**Crystals of space group I4mm that contain germanium compared by lattice parameter c, minimum optical phonon frequency and bulk modulus**

Using the unnamed code with HSE06, lattice parameter c, minimum optical phonon frequency and bulk modulus were calculated for 6 crystals of space group I4mm that contain germanium. The table gives the results. No calculation lies behind the mean atomic mass. It is fixed by the composition in the formula.

| crystal | c (Å) | min. optical phonon at Γ (cm⁻¹) | bulk modulus (GPa) | mean atomic mass (u) |
|---|---|---|---|---|
| BaAuSi2Ge | 10.25 | 91.85 | 72.97 | 92.6 |
| SrAuGe3 | 10.34 | 73.02 | 71.85 | 100.5 |
| BaAl2AuGe | 11.28 | 84.43 | 67.03 | 92.2 |
| SrCuGe3 | 10.12 | 93.64 | 66.92 | 73.8 |
| SrAgGe3 | 10.61 | 70.02 | 61.99 | 82.7 |
| BaIn2AuGe | 11.77 | 57.97 | 53.14 | 127.3 |

At 11.77 Å, the lattice parameter c of BaIn2AuGe is the largest in the set, while SrCuGe3 sits at the bottom with 10.12 Å. A larger lattice parameter c tends to come with a lower minimum optical phonon frequency in this set. BaAl2AuGe and SrAuGe3 go against this: BaAl2AuGe has the larger lattice parameter c (11.28 Å against 10.34 Å), yet its minimum optical phonon frequency is higher, 84.43 cm⁻¹ against 73.02 cm⁻¹. Splitting the table, the 3 crystals that contain strontium give a mean lattice parameter c of 10.36 Å, and the remaining ones 11.10 Å. In SrCuGe3 10.12 Å, SrAgGe3 10.61 Å, SrAuGe3 10.34 Å, only one element changes, moving down its group, but the lattice parameter c neither rises nor falls throughout. Whether each crystal can actually be made is not settled by these calculations. Some are only on paper.